## Computed distance to the site's neighbours and density of states near the Fermi level of selected point defects in crystals that contain niobium

The following table summarises distance to the site's neighbours and density of states near the Fermi level for 11 point defects in crystals that contain niobium. The values were computed in VASP 6.6.1 at the r2SCAN level.

```
crystal     crystal structure                      defect  mean distance to neighbours (Å)  DOS within 0.4 eV of the Fermi level (states/eV per atom)
Ta2NbRu9                 Cmmm                    11.1% Pt                            2.765                                                      0.935
Nb4Al3                 P6/mmm  Sn-doped, cell of 28 atoms                            2.874                                                      0.764
TiNb2MoN4               P-6m2  Sb-doped, cell of 32 atoms                            2.282                                                      0.473
Nb2SnC               P6_3/mmc                     12.5% N                            2.190                                                      0.466
Nb2CS                P6_3/mmc  Te-doped, cell of 32 atoms                            2.778                                                      0.431
Nb2PC                P6_3/mmc  Mo-doped, cell of 32 atoms                            2.193                                                      0.349
NbSiC2                   P3m1  Zr-doped, cell of 36 atoms                            2.172                                                      0.317
TiNb7N8                  Pmm2                    14.3% Ta                            2.198                                                      0.262
NbSi2                  P6_222                    16.7% Sc                            2.730                                                      0.253
Hf2Ta2NbC5                R3m  Pb-doped, cell of 30 atoms                            2.387                                                      0.250
NbMoN2                   Imm2                       25% S                            2.511                                                      0.235
```

The density of states near the Fermi level is highest for Ta2NbRu9 with 11.1% Pt, with 0.935 states/eV per atom, and lowest for NbMoN2 with 25% S, with 0.235 states/eV per atom. For the crystals listed, the distance to the site's neighbours shows no clear dependence on the density of states near the Fermi level.